Table of volume per atom and density for crystals that contain titanium

The table lists the volume per atom and density of 10 crystals that contain titanium, calculated with PET-MAD-S 1.6 in UPET. The mean atomic mass follows directly from the formula of each crystal and is not a calculated result.

| crystal | structure | volume per atom (Å³) | mean atomic mass (u) | density (g/cm³) |
|---|---|---|---|---|
| TiTa2W3 | P2/m | 16.615 | 160.21 | 16.012 |
| Ti4TaC5 | I4/mmm | 10.422 | 43.25 | 6.891 |
| TiNb | R-3m | 17.664 | 70.39 | 6.617 |
| TiNb | Pmm2 | 17.686 | 70.39 | 6.609 |
| ZrTi3V2N6 | Pmm2 | 9.704 | 35.06 | 6.000 |
| ZrTiO4 | P2_12_12 | 11.375 | 33.85 | 4.941 |
| TiWMoSnS8 | P-1 | 20.505 | 58.57 | 4.743 |
| TiVS2 | Pmc2_1 | 14.485 | 40.73 | 4.670 |
| TiCoNiSi6 | P3m1 | 13.924 | 37.11 | 4.426 |
| NaLi2TiCuSe4 | P-42m | 24.668 | 51.57 | 3.472 |

At the ends of the range of the volume per atom stand NaLi2TiCuSe4 (24.668 Å³) and ZrTi3V2N6 (9.704 Å³). A general tendency is seen: as the volume per atom becomes larger, the mean atomic mass mostly becomes higher too. The tendency does not hold for NaLi2TiCuSe4 compared with TiTa2W3. With volume per atom values of 24.668 Å³ and 16.615 Å³, their mean atomic masses are 51.57 u and 160.21 u, so the mean atomic mass of NaLi2TiCuSe4 is lower.